# Elastic constant C44 and maximum zone-centre phonon frequency without LO shift across a set of crystals that contain iron

The table lists 17 crystals that contain iron together with their elastic constant C44 and maximum zone-centre phonon frequency without LO shift, as calculated with PET-OMat-S in UPET 0.3.1.

| crystal | structure | C44 (GPa) | max. phonon at Γ, no LO shift (cm⁻¹) |
|---|---|---|---|
| CrFeGe | P6_3/mmc | 9.7 | 282.5 |
| Zn5FeTe6 | P3m1 | 14.9 | 189.7 |
| Fe3Co2Ni | P-3m1 | 37.0 | 253.0 |
| Zr2FeAu3 | R-3m | 54.8 | 275.9 |
| ScTaFe4 | P6_3mc | 56.1 | 335.8 |
| TmInFe2 | Heusler | 57.9 | 186.6 |
| Zn2FeW | P4/mmm | 84.0 | 238.5 |
| MnFe2Pd3 | P4/mmm | 87.0 | 232.1 |
| FeRe3Si4 | R3 | 90.8 | 443.6 |
| FeCo6Sb | P4/mmm | 101.7 | 272.5 |
| FeRh | CsCl type | 108.2 | 191.4 |
| MnFe4Ni3Pd2 | P4mm | 109.2 | 266.4 |
| Al3Fe4 | I4/mmm | 112.2 | 368.2 |
| CrFeCo2P2 | P-62m | 113.2 | 439.1 |
| FeCoNi5Pt | P4/mmm | 127.1 | 262.7 |
| FeCoNi2 | I-4m2 | 135.4 | 261.5 |
| Mn2FeNi | P4/mmm | 172.4 | 274.4 |

The elastic constant C44 ranges from 9.7 GPa for CrFeGe up to 172.4 GPa for Mn2FeNi. We see no clear relation between the maximum zone-centre phonon frequency without LO shift and the elastic constant C44 in this table. Splitting the table, we find a mean elastic constant C44 of 122.9 GPa for the 3 crystals that contain manganese and 78.8 GPa for the others. The maximum zone-centre phonon frequency without LO shift barely separates FeCo6Sb from Mn2FeNi, at 272.5 cm⁻¹ and 274.4 cm⁻¹, while the elastic constant C44 does, at 101.7 GPa and 172.4 GPa.